Calculations with LDA in Quantum ESPRESSO 7.5 gave band gap and density for 18 crystals that contain sulfur. The results are listed below.

```
crystal            band gap (eV)  density (g/cm³)
AlGaHgS4 (I-4)               1.7             4.73
Mo2SeS3 (P3m1)               0.6             5.79
Cd2SeS (Pmn2_1)              0.6             5.46
YS (rock salt)               0.0             5.06
TaS2 (R-3m)                  0.0             7.32
Pb2SeSO6 (Pm)                3.0             7.20
Zn2CdS3 (P3m1)               1.4             4.64
FeS2 (Pa-3)                  0.2             5.39
MgZnS2 (P-4m2)               2.6             3.17
YTlS2 (R-3m)                 1.2             6.14
MoSeS (P-3m1)                0.5             6.32
CdS2 (Pa-3)                  1.0             4.87
Cd2SeS (P3m1)                0.6             5.46
PtS2 (CdI2 type)             0.0             8.70
GeS2 (P6_3/mmc)              0.0             4.35
La2TiFeS6 (Fm-3m)            0.0             5.21
KCu4S3 (P4/mmm)              0.0             5.06
W2Se3S (P3m1)                0.8             9.33
```

The density is highest for W2Se3S (9.33 g/cm³) and lowest for MgZnS2 (3.17 g/cm³). No clear link between the band gap and the density appears here.